Films with (100) faces that contain phosphorus: computed mean nearest-neighbour distance and surface energy

This table holds 9 films with (100) faces that contain phosphorus. Its columns give the mean nearest-neighbour distance and surface energy. All values came from PET-OMat-S calculations in UPET.

| crystal | crystal structure | film | mean nearest-neighbour distance (Å) | surface energy (J/m²) |
|---|---|---|---|---|
| In2AsP(100) | Pmn2_1 | 6.4 Å | 2.592 | 0.54 |
| CeFeCoP2(100) | I-4m2 | 3.7 Å | 2.278 | 1.47 |
| NbPSe(100) | Immm | 3.4 Å | 2.452 | 0.80 |
| CaFe2AsP(100) | I4mm | 5.9 Å | 2.382 | 1.44 |
| Fe3NiP2(100) | Pmn2_1 | 3.5 Å | 2.274 | 1.82 |
| Al4GaP5(100) | I-4 | 13.0 Å | 2.342 | 1.45 |
| Ga2InAs2P(100) | I-4m2 | 8.1 Å | 2.465 | 0.52 |
| MgCuP(100) | Pnma | 9.7 Å | 2.437 | 0.81 |
| AlGa4P5(100) | Imm2 | 7.8 Å | 2.356 | 0.77 |

The mean nearest-neighbour distance ranged from 2.274 Å for Fe3NiP2(100) to 2.592 Å for In2AsP(100). A higher surface energy generally went with a smaller mean nearest-neighbour distance. This was a tendency, not a strict rule. Compare MgCuP(100) with AlGa4P5(100). The surface energy of MgCuP(100) was 0.81 J/m², that of AlGa4P5(100) was 0.77 J/m². The mean nearest-neighbour distance came to 2.437 Å and 2.356 Å. So the mean nearest-neighbour distance of MgCuP(100) was larger, against the tendency.